For 10 crystals that contain silicon, the maximum zone-centre phonon frequency without LO shift, formation energy and elastic constant C13 were calculated with PET-OMAD-S, using UPET, and are listed below. The mean atomic mass is taken from the formula, not calculated.

```
crystal           max. phonon at Γ, no LO shift (cm⁻¹)  formation energy (eV/atom)  C13 (GPa)  mean atomic mass (u)
ZrTaSi (P4/nmm)                                  346.3                     -0.7564       86.4                 100.1
Pd2Si (P6_3/mmc)                                 335.9                     -0.6053      152.6                  80.3
VSiGe (I4mm)                                     339.4                     -0.3530       81.4                  50.6
NbAgSi2 (P4/nmm)                                 336.5                     -0.3138       96.8                  64.2
ZrSi7C8 (P3m1)                                   897.0                     -0.1639       67.8                  24.0
Si5GeC4 (P3m1)                                   871.6                     -0.0309       17.1                  26.1
NbVSi (P3m1)                                     464.8                      0.0343      138.5                  57.3
Si6SnC (R3m)                                     580.2                      0.2390       51.5                  37.4
MoSiC (I4mm)                                     493.9                      0.2933       39.9                  45.3
Si3Sn2C3 (R3m)                                   807.0                      0.3711       19.2                  44.7
```

Crystals with a higher elastic constant C13 tend to have a lower maximum zone-centre phonon frequency without LO shift. Compared with MoSiC, ZrSi7C8 has a higher elastic constant C13 (67.8 GPa against 39.9 GPa) but a maximum zone-centre phonon frequency without LO shift that is higher (897.0 cm⁻¹ against 493.9 cm⁻¹). This pair runs against the tendency. Of all entries, Pd2Si has the highest elastic constant C13 (152.6 GPa) and Si5GeC4 the lowest elastic constant C13 (17.1 GPa). For the 5 crystals that contain carbon, the mean elastic constant C13 is 39.1 GPa. The remaining entries average 111.1 GPa.